The minimum direct gap and surface energy of 10 films that contain calcium, calculated at the PBEsol level with GPAW 26.7.0, are listed in the table.

```
crystal          crystal structure    film  minimum direct gap (eV)  surface energy (J/m²)
CaSb2O6(11-20)               P-31m  10.5 Å                     1.84                  1.377
CaCdAsBr(11-20)              P-6m2   4.8 Å                     1.97                  0.127
Ca2ZnN2(110)                I4/mmm  10.0 Å                     1.08                  0.661
Sr2Ca2SiGe(100)             Pmn2_1   9.8 Å                     0.26                  0.779
BaCa2F6(10-10)               P-3m1  14.0 Å                     5.81                  0.519
CaMoO4(001)                 I4_1/a   8.5 Å                     3.37                  0.476
BaCaZr2O6(100)                Imm2   8.8 Å                     3.56                  1.200
CaCd2As2(11-20)              P-3m1   4.4 Å                     1.09                  0.665
CaHfO2F2(11-20)                R3m   7.4 Å                     4.21                  0.844
CaTiO3(100)                   Pnma   8.2 Å                     2.31                  1.139
```

With 5.81 eV, the minimum direct gap of BaCa2F6(10-10) is the largest in the set. The smallest minimum direct gap, 0.26 eV, is calculated for Sr2Ca2SiGe(100). The surface energy and the minimum direct gap of the listed crystals do not appear to be correlated in any clear way.